**Films that contain nitrogen: ionisation energy and mean nearest-neighbour distance from calculations**

Each row is one of 15 films that contain nitrogen, and the columns give the ionisation energy and mean nearest-neighbour distance. The numbers are calculated, using r2SCAN as implemented in the unnamed code.

| crystal | crystal structure | film | ionisation energy (eV) | mean nearest-neighbour distance (Å) |
|---|---|---|---|---|
| MgSiN2(11-20) | P3m1 | 6.2 Å | 5.10 | 1.7553 |
| Mg2SbN3(110) | Cmc2_1 | 5.1 Å | 5.36 | 1.9662 |
| GaAlN2(11-20) | R3m | 6.3 Å | 5.90 | 1.8376 |
| Hf2N2O(100) | C2/m | 4.4 Å | 5.04 | 2.0332 |
| Si3As3N(0001) | P6_3/m | 7.7 Å | 4.98 | 2.0306 |
| ScInN2(11-20) | P3m1 | 8.9 Å | 4.71 | 2.0737 |
| YSc2N3(001) | Cmcm | 4.7 Å | 3.20 | 2.1364 |
| YSc4N5(100) | C2/m | 18.8 Å | 3.88 | 2.1680 |
| AlGaPN(11-20) | R3m | 10.3 Å | 4.64 | 1.9406 |
| Sc2InN3(10-10) | P-3m1 | 11.2 Å | 3.73 | 2.1257 |
| AlN(110) | zinc blende | 4.6 Å | 5.30 | 1.8163 |
| AlGa3P2N2(010) | Cm | 8.8 Å | 5.55 | 2.0055 |
| MgGeN2(11-20) | P3m1 | 6.4 Å | 5.21 | 1.8428 |
| Sc4AlN5(100) | C2/m | 18.0 Å | 2.98 | 2.1057 |
| AlGaAsN(11-20) | P3m1 | 10.8 Å | 4.84 | 2.0090 |

The ionisation energy and the mean nearest-neighbour distance mostly pull in opposite directions here. Where the ionisation energy is higher, the mean nearest-neighbour distance is usually smaller. Hf2N2O(100) and AlGaPN(11-20) go against the trend. Hf2N2O(100) has the higher ionisation energy of the two (5.04 eV versus 4.64 eV), but its mean nearest-neighbour distance of 2.0332 Å is larger than the 1.9406 Å we get for AlGaPN(11-20). If you scan the mean nearest-neighbour distance column, the top value belongs to YSc4N5(100) with 2.1680 Å and the bottom value to MgSiN2(11-20) with 1.7553 Å.